**Crystals that contain iron compared by maximum atomic spin moment and formation energy**

For 12 crystals that contain iron, the maximum atomic spin moment and formation energy given here were computed with PBE+U, using VASP.

```
crystal,structure,max. spin moment of an atom (μB),formation energy (eV/atom)
FeCuW2O8,C2/c,3.80,-1.870
EuFe10W2,Immm,6.70,0.121
Li2Mn3FeO8,R-3m,4.32,-1.999
Fe4SiO8,P-1,4.30,-1.950
La3FeWO9,P6_3,4.24,-3.113
MgZn8FeO10,P1,3.72,-1.867
La4FeCuO8,Cmmm,4.14,-2.990
Li5Mn2Fe5O12,C2,4.25,-1.924
NbFeNi2O6,R3,4.28,-1.976
Ta2VFeO8,Imm2,4.30,-2.856
NaFeSn3O8,Cm,4.30,-1.985
Li4FeNi3O8,R-3m,4.05,-1.617
```

The formation energy and the maximum atomic spin moment show no clear relation in this table. No crystal here exceeds EuFe10W2 in formation energy, and none falls below La3FeWO9, whose value of -3.113 eV/atom compares with 0.121 eV/atom for EuFe10W2.